Calculated values of mean nearest-neighbour distance, band gap and effective electron mass for 9 crystals that contain bismuth are collected in the table. The calculations used AM05 in VASP. Only the formula is needed for the mean atomic mass, so this column is not a calculated result.

```json
[
  {"crystal": "BiSI", "structure": "Pnma", "mean atomic mass (u)": 123, "mean nearest-neighbour distance (Å)": 2.80, "band gap (eV)": 1.820, "electron mass (mₑ)": 0.37},
  {"crystal": "ScPb2BiO6", "structure": "Fm-3m", "mean atomic mass (u)": 76, "mean nearest-neighbour distance (Å)": 2.23, "band gap (eV)": 1.941, "electron mass (mₑ)": 0.43},
  {"crystal": "CaSnBi2O6", "structure": "R-3", "mean atomic mass (u)": 67, "mean nearest-neighbour distance (Å)": 2.16, "band gap (eV)": 2.812, "electron mass (mₑ)": 0.58},
  {"crystal": "SrTiBi2O6", "structure": "R32", "mean atomic mass (u)": 65, "mean nearest-neighbour distance (Å)": 2.06, "band gap (eV)": 0.765, "electron mass (mₑ)": 0.89},
  {"crystal": "AlBiO3", "structure": "cubic perovskite", "mean atomic mass (u)": 57, "mean nearest-neighbour distance (Å)": 2.03, "band gap (eV)": 1.532, "electron mass (mₑ)": 0.19},
  {"crystal": "LiBiO3", "structure": "R-3c", "mean atomic mass (u)": 53, "mean nearest-neighbour distance (Å)": 1.96, "band gap (eV)": 0.633, "electron mass (mₑ)": 0.57},
  {"crystal": "BaNaTiBiO6", "structure": "F-43m", "mean atomic mass (u)": 51, "mean nearest-neighbour distance (Å)": 2.15, "band gap (eV)": 0.751, "electron mass (mₑ)": 0.35},
  {"crystal": "LiZr2BiO6", "structure": "P4/mmm", "mean atomic mass (u)": 49, "mean nearest-neighbour distance (Å)": 2.20, "band gap (eV)": 1.889, "electron mass (mₑ)": 0.45},
  {"crystal": "Na2VBiO6", "structure": "R3", "mean atomic mass (u)": 40, "mean nearest-neighbour distance (Å)": 2.00, "band gap (eV)": 1.123, "electron mass (mₑ)": 0.57}
]
```

At the top of the range, CaSnBi2O6 reaches a band gap of 2.812 eV. At the bottom stands LiBiO3 with 0.633 eV. As a rule, a larger band gap goes with a larger mean nearest-neighbour distance in this table. Against the trend, the mean nearest-neighbour distance of CaSnBi2O6 (2.16 Å) is smaller than that of BiSI (2.80 Å), even though the band gap of CaSnBi2O6 is larger, 2.812 eV against 1.820 eV.